Net spin moment per atom, density of states near the Fermi level and work function of films with (100) faces

For 12 films with (100) faces we computed the net spin moment per atom, density of states near the Fermi level and work function with LDA in CP2K, and the results are collected in the table. The crystal structures were relaxed beforehand with PBEsol, a different method from the one used for these values.

| crystal | crystal structure | film | net moment per atom (μB) | DOS within 0.2 eV of the Fermi level (states/eV per atom) | work function (eV) |
|---|---|---|---|---|---|
| Mn2CuSn(100) | Ama2 | 6.4 Å | 1.63 | 0.817 | 4.6 |
| MnGaNi2(100) | I4/mmm | 7.5 Å | 1.07 | 0.721 | 4.5 |
| CrO2(100) | P4_2/mnm | 6.6 Å | 0.67 | 0.409 | 6.3 |
| MnP(100) | Pnma | 10.3 Å | 0.88 | 0.733 | 4.9 |
| CaMn2Ge2(100) | I4/mmm | 3.9 Å | 1.29 | 0.967 | 3.9 |
| MnAlGe(100) | P4/nmm | 5.8 Å | 0.87 | 0.845 | 4.6 |
| MnFeGe2(100) | P2_1 | 4.6 Å | 1.22 | 0.718 | 4.7 |
| MgMn2GaGe2(100) | – | 8 Å, Ga at the surface | 0.88 | 0.539 | 4.6 |
| VO2(100) | rutile | 9.1 Å | 0.33 | 0.440 | 6.1 |
| Cr2SbAs(100) | Pmn2_1 | 5.5 Å | 1.48 | 0.579 | 4.5 |
| MgMnGe(100) | P4/nmm | 5.7 Å | 0.88 | 0.686 | 4.1 |
| V5Se2O8(100) | – | 11 Å, Se at the surface | 0.34 | 0.485 | 5.2 |

The largest work function belongs to CrO2(100) (6.3 eV), the smallest work function to CaMn2Ge2(100) (3.9 eV). The net spin moment per atom and the work function broadly run against each other here. Where the net spin moment per atom is larger, the work function is mostly smaller. The tendency does not hold for Mn2CuSn(100) and MgMnGe(100). The net spin moment per atom of Mn2CuSn(100) is larger, 1.63 μB compared with 0.88 μB, but its work function, 4.6 eV, is larger than that of MgMnGe(100), 4.1 eV.